Calculations with SevenNet-0 in SevenNet provide the outward shift of the neighbours and maximum shift of a host atom of the 12 point defects in crystals that contain gallium compiled below.

<table>
<tr><th>crystal</th><th>crystal structure</th><th>defect</th><th>mean outward shift of neighbours (Å)</th><th>max. shift of a host atom (Å)</th></tr>
<tr><td>GaAl3As4</td><td>Pm</td><td>Al vacancy (site 3 of 6), cell of 31 atoms</td><td>−0.24</td><td>0.3</td></tr>
<tr><td>AlGa2Sb2P</td><td>P3m1</td><td>Al-on-Sb antisite (next to 1 Al and 3 Ga), cell of 24 atoms</td><td>−0.08</td><td>0.1</td></tr>
<tr><td>GaAlN2</td><td>P-4m2</td><td>N vacancy, cell of 31 atoms</td><td>−0.06</td><td>0.2</td></tr>
<tr><td>ScGa3O6</td><td>P-3m1</td><td>O vacancy (next to 4 Ga), cell of 29 atoms</td><td>0.02</td><td>0.7</td></tr>
<tr><td>Al5Ga3Au4</td><td>P-43m</td><td>Al vacancy (site 2 of 3), cell of 23 atoms</td><td>0.06</td><td>0.1</td></tr>
<tr><td>Ga2Se2S</td><td>Imm2</td><td>Se-on-S antisite, cell of 45 atoms</td><td>0.08</td><td>0.1</td></tr>
<tr><td>AlGa4In3P8</td><td>Pm</td><td>In-on-Ga antisite (site 2 of 4), cell of 32 atoms</td><td>0.12</td><td>0.1</td></tr>
<tr><td>GaN</td><td>zinc blende</td><td>Ga vacancy, cell of 31 atoms</td><td>0.13</td><td>0.1</td></tr>
<tr><td>AlGaInSb3</td><td>Imm2</td><td>In-on-Ga antisite, cell of 30 atoms</td><td>0.13</td><td>0.1</td></tr>
<tr><td>Al3GaO6</td><td>R3</td><td>Al vacancy (site 1 of 3), cell of 39 atoms</td><td>0.16</td><td>0.2</td></tr>
<tr><td>GaAlSb2</td><td>R3m</td><td>Sb-on-Al antisite, cell of 28 atoms</td><td>0.21</td><td>0.2</td></tr>
<tr><td>GaInB2N4</td><td>I-4</td><td>In-on-B antisite (site 2 of 2), cell of 32 atoms</td><td>0.42</td><td>0.5</td></tr>
</table>

The table reveals no consistent connection between maximum shift of a host atom and outward shift of the neighbours. For the 3 crystals that contain indium, the outward shift of the neighbours averages 0.22 Å. The other crystals average 0.03 Å. The In-on-B antisite in GaInB2N4 has the largest outward shift of the neighbours in the table (0.42 Å), and the Al vacancy in GaAl3As4 the smallest outward shift of the neighbours (−0.24 Å).